This section reports calculated mean nearest-neighbour distance and formation energy for 9 crystals of space group Pm-3n. All values come from PET-OMat-S calculations carried out in UPET.

\begin{tabular}{lrr}
\hline
crystal & mean nearest-neighbour distance (Å) & formation energy (eV/atom) \\
\hline
Ta3Ag & 2.70 & 0.24 \\
TaGe3 & 2.66 & 0.16 \\
Ti3Ag & 2.64 & 0.00 \\
VGe3 & 2.62 & 0.18 \\
Ti3Ir & 2.58 & -0.61 \\
IrMo3 & 2.57 & -0.11 \\
V3Pd & 2.47 & -0.12 \\
V3Co & 2.39 & -0.18 \\
Fe3Si & 2.31 & -0.28 \\
\hline
\end{tabular}

At 2.70 Å, the mean nearest-neighbour distance of Ta3Ag exceeds that of every other entry, and at 2.31 Å, the mean nearest-neighbour distance of Fe3Si is below all the rest. The formation energy and the mean nearest-neighbour distance broadly rise together: entries whose formation energy is higher mostly have a mean nearest-neighbour distance that is larger too. One departure from the trend involves V3Pd and Ti3Ir. The formation energy is -0.12 eV/atom for V3Pd and -0.61 eV/atom for Ti3Ir, whereas the mean nearest-neighbour distance is 2.47 Å and 2.58 Å respectively, so the mean nearest-neighbour distance of V3Pd is smaller despite its higher formation energy.